## Crystals of four elements: minimum direct gaps

I ran 10 crystals of four elements through GPAW at the RPBE level. The table gives their minimum direct gaps. The structures were relaxed first, with PBE. These calculations used them as they were. I didn't calculate the mean atomic mass. It's taken from the formula of each crystal.

```
crystal	mean atomic mass (u)	minimum direct gap (eV)
YScAl2O6 (R32)	28.38	4.03
Al2Ga2AsP3 (Cm)	45.16	1.35
Ba2ZrSnO6 (P4/mmm)	58.06	2.37
Cs3BiSbCl9 (P3m1)	74.89	2.92
NbAu3Se3S (R3m)	119.10	1.10
Be2GaN2Cl (P-6m2)	25.20	1.03
ZrHf2Pb3O9 (P-3m1)	80.92	2.51
LaLuAl2O6 (P4/mmm)	46.38	3.52
Rb3BiSbCl9 (P3m1)	64.73	2.88
CsRbSc2Se4 (C2/m)	78.02	1.58
```

In this set, minimum direct gap and mean atomic mass look unrelated.